### Table of density and volume per atom for crystals that contain titanium

The table below lists the density and volume per atom of 7 crystals that contain titanium, calculated with CHGNet 0.3.0 in the chgnet package. Unlike the other columns, the mean atomic mass requires no calculation, as it is fixed by the formula.

```
crystal                 density (g/cm³)  volume per atom (Å³)  mean atomic mass (u)
TiO2 (Pnma)                       2.652                16.669                    27
ZrTiN2O (Cm)                      5.399                11.263                    37
Ba2Ti2Fe2As4O (I4/mmm)            5.911                20.375                    73
TiCo3 (I4/mmm)                    8.007                11.648                    56
Ti3Pt (Pm-3n)                     8.775                16.023                    85
NaTiBrN (R3m)                     4.158                16.451                    41
TiSiGe (F222)                     5.411                15.199                    50
```

The volume per atom ranges from 11.263 Å³ for ZrTiN2O to 20.375 Å³ for Ba2Ti2Fe2As4O. No clear trend links the density to the volume per atom across this set. Dividing the mean atomic mass by the volume per atom gives the density. The factor 1.6605 converts from u per Å³ to g/cm³.